Calculated Debye temperature, Young's modulus, formation energy and longitudinal speed of sound of crystals that contain manganese

Below are Debye temperature, Young's modulus, formation energy and longitudinal speed of sound for 10 crystals that contain manganese, as obtained from calculations with MACE-MPA-0 in MACE 0.3.16.

```
crystal,elastic Debye temperature (K),Young's modulus (GPa),formation energy (eV/atom),longitudinal speed of sound (km/s)
VMn2Al (Pm-3m),563.53,245.6,-0.327,6.84
Mn2Fe3Ni5 (P2/m),465.50,210.2,-0.040,5.67
Mn2Ni6Pd3Pt (Pmm2),385.52,201.6,-0.093,5.16
MnSnN2 (C2/m),348.34,107.1,0.241,5.02
Mn2Fe3Ni3Pt4 (Amm2),360.31,218.1,-0.155,4.72
MnSnS3 (R3),273.79,56.3,-0.439,4.29
Mn5NiGeSn (Amm2),352.51,128.6,-0.016,4.24
ScMnAu4 (C2/m),232.34,120.8,-0.452,3.65
LiMn2InTe4 (I-42m),157.25,28.5,-0.419,3.10
Mn3Au3Sn2 (Amm2),142.17,39.3,0.044,2.84
```

MnSnN2 has the highest formation energy, at 0.241 eV/atom. ScMnAu4 has the lowest, at −0.452 eV/atom. Formation energy and longitudinal speed of sound show no consistent connection in these data. Separating the 4 crystals that contain tin from the others gives mean formation energies of −0.043 eV/atom and −0.248 eV/atom, respectively.